Point defects in crystals that contain aluminium: calculated substitution energy and maximum gap near the Fermi level

Using PBE as implemented in SIESTA, we computed the substitution energy and maximum gap near the Fermi level of 12 point defects in crystals that contain aluminium. The table below summarizes these values.

| crystal | crystal structure | defect | substitution energy (eV) | max. gap near the Fermi level (eV) |
|---|---|---|---|---|
| AlGa2SbAs2 | Cm | Bi-doped, cell of 36 atoms | 0.5 | 0.3 |
| GaAlSb2 | R3m | Zn-doped, cell of 28 atoms | 0.7 | 0.4 |
| Al3SbAs2 | P3m1 | Sn-doped, cell of 24 atoms | 1.9 | 0.5 |
| AlAgSe2 | I2_12_12_1 | Hg-doped, −1.5% biaxial strain in the (100) plane, cell of 32 atoms | 0.8 | 1.0 |
| AlGa3O6 | Cm | S-doped, cell of 30 atoms | 4.0 | 1.3 |
| Cs3AlO3 | P2_1/c | P-doped, cell of 28 atoms | 4.8 | 1.4 |
| AlP | zinc blende | Sn-doped, cell of 54 atoms | 2.0 | 1.6 |
| Al5GaN6 | P31m | Pb-doped, cell of 36 atoms | 6.8 | 1.9 |
| Li2Al3AgO6 | C2/m | Si-doped, cell of 36 atoms | 3.3 | 1.9 |
| MgZnAl4O8 | Cm | Sn-doped, cell of 28 atoms | 4.6 | 2.0 |
| GaAlN2 | P3m1 | B-doped, cell of 36 atoms | −0.1 | 2.8 |
| AlN | P6_3/mmc | O-doped, cell of 32 atoms | 0.6 | 3.2 |

The largest maximum gap near the Fermi level in the table belongs to O-doped AlN (3.2 eV), and the smallest belongs to Bi-doped AlGa2SbAs2 (0.3 eV). Within this table, the maximum gap near the Fermi level and the substitution energy show no clear relation to each other.

The defect energies are for neutral defects, where atoms are exchanged with the pure elements.